For this numerical experiment the lattice parameter a, density and minimum direct gap of 6 crystals of space group P4mm were calculated with TPSS, using VASP, and the results are collected in the following table.

```
crystal      a (Å)  density (g/cm³)  minimum direct gap (eV)
Sr2Au2SeSF2   4.11            7.684                    0.423
Na2Mg2SbP     4.49            2.770                    0.963
Cs2Mg2SbP     4.75            3.847                    1.224
Rb2Mg2SbP     4.72            3.311                    1.266
K2Mg2SbP      4.66            2.664                    1.310
PbTiO3        3.92            8.069                    1.894
```

The values of lattice parameter a give no useful indication of the minimum direct gap within this set of crystals.